Listed below are the calculated density and elastic constant C33 of 12 crystals of space group I-4m2. The calculations were done with PET-MAD-S 1.6 in UPET 0.3.1.

| crystal | density (g/cm³) | C33 (GPa) |
|---|---|---|
| TiGaAgRu | 9.000 | 210.9 |
| Ga2InP3 | 4.375 | 115.3 |
| Zn5TeSe2S2 | 4.998 | 85.2 |
| Al2GaAs3 | 4.212 | 102.5 |
| Mg5TeS4 | 2.547 | 64.9 |
| Al2GaSb3 | 4.612 | 74.1 |
| Si5Sn | 3.212 | 123.4 |
| Hf4CN2 | 13.237 | 411.8 |
| TaWO4 | 10.427 | 274.5 |
| Ga2InSb2P | 5.288 | 80.3 |
| VWO4 | 8.014 | 309.9 |
| AlIn2Sb2N | 5.572 | 87.5 |

- In most cases, a higher density goes together with a higher elastic constant C33.
- The trend does not hold for Ga2InSb2P and Si5Sn. Although Ga2InSb2P has the higher density of the two (5.288 g/cm³ against 3.212 g/cm³), its elastic constant C33 is lower than that of Si5Sn (80.3 GPa against 123.4 GPa).
- The density ranges from 2.547 g/cm³ for Mg5TeS4 to 13.237 g/cm³ for Hf4CN2.